Below are the longitudinal speed of sound and shear modulus of 7 crystals that contain gallium. All values come from PBEsol calculations run in VASP.

| crystal | structure | longitudinal speed of sound (km/s) | shear modulus (GPa) |
|---|---|---|---|
| NaGa2TlTe4 | I422 | 2.750 | 16 |
| GaTlSe2 | I4/mcm | 2.778 | 16 |
| GaInSe2 | Pmn2_1 | 3.300 | 23 |
| GaAgHg2S4 | I-42m | 3.766 | 18 |
| AlGaTeS2 | P4_3 | 3.768 | 20 |
| GaInAg2S4 | I-4 | 4.337 | 19 |
| GaTlCu2S4 | I-42m | 4.540 | 28 |

A higher shear modulus is, as a rule, accompanied by a higher longitudinal speed of sound. Compare GaInSe2 and GaInAg2S4: the shear modulus is 23 GPa for GaInSe2 and 19 GPa for GaInAg2S4, while the longitudinal speed of sound is 3.300 km/s and 4.337 km/s. So the crystal with the higher shear modulus here has the lower longitudinal speed of sound. GaTlCu2S4 has the highest longitudinal speed of sound, 4.540 km/s, while NaGa2TlTe4 has the lowest, 2.750 km/s.

These results do not establish that every listed crystal can be synthesized. Some are known only from calculations.